### Results on density of states near the Fermi level and bulk modulus for crystals of two elements

Calculations with optB88-vdW in SIESTA 5.4.2 have now been completed for 12 crystals of two elements, and the table presents the resulting density of states near the Fermi level and bulk modulus.

| crystal | structure | DOS within 0.2 eV of the Fermi level (states/eV per atom) | bulk modulus (GPa) |
|---|---|---|---|
| ScS | rock salt | 0.543 | 104 |
| MgAg | CsCl type | 0.288 | 65 |
| Mg2Sn | antifluorite | 0.076 | 41 |
| Na2Zn | I4/mcm | 0.369 | 22 |
| ScP | rock salt | 0.124 | 104 |
| ScSb | rock salt | 0.169 | 69 |
| TiMo | Cmmm | 1.186 | 182 |
| AlPt | CsCl type | 0.327 | 173 |
| IrO2 | I4_1/amd | 0.597 | 212 |
| Ag3Bi | Cu3Au type | 0.308 | 76 |
| MoP | WC type | 0.413 | 209 |
| IrO2 | rutile | 0.501 | 276 |

At the upper end of the range, IrO2 (rutile) reaches a bulk modulus of 276 GPa. At the lower end stands Na2Zn, with 22 GPa. In general, the higher the density of states near the Fermi level, the higher the bulk modulus, with some exceptions. Na2Zn and ScP form an exception: the higher density of states near the Fermi level belongs to Na2Zn (0.369 states/eV per atom, compared with 0.124 states/eV per atom), whereas its bulk modulus (22 GPa) is lower than that of ScP (104 GPa).